## On the mean nearest-neighbour distance, density of states near the Fermi level and work function of films with (100) faces

The following table holds calculated mean nearest-neighbour distance, density of states near the Fermi level and work function for 9 films with (100) faces. The calculations used PBE and were run in Quantum ESPRESSO.

```
crystal,crystal structure,film,mean nearest-neighbour distance (Å),DOS within 0.2 eV of the Fermi level (states/eV per atom),work function (eV)
B3AsN2(100),C2/m,5.4 Å,1.598,0.081,5.116
PtMo(100),Pmma,4.5 Å,2.619,1.260,5.009
Li2NiAuO4(100),I-4m2,10.8 Å,1.981,0.344,4.979
CoSbS(100),Pmn2_1,9.1 Å,2.266,0.705,4.789
Ti2CoNiSi2(100),Pmn2_1,3.7 Å,2.328,0.869,4.534
TiPtSi2(100),Pmn2_1,8.1 Å,2.514,0.499,4.402
ZrBrCl(100),P4/nmm,4.6 Å,2.523,1.061,3.872
Ga3AsN2(100),I-4m2,3.5 Å,1.964,0.107,3.859
Sr2TiNbO6(100),I4/m,8.5 Å,2.051,0.335,2.965
```

The largest mean nearest-neighbour distance in the table belongs to PtMo(100), the smallest mean nearest-neighbour distance to B3AsN2(100). In most cases, where the density of states near the Fermi level is higher, the mean nearest-neighbour distance is larger too. The tendency does not hold for Li2NiAuO4(100) and Sr2TiNbO6(100). Although Li2NiAuO4(100) has a higher density of states near the Fermi level (0.344 states/eV per atom, compared with 0.335 states/eV per atom), its mean nearest-neighbour distance is smaller: 1.981 Å against 2.051 Å.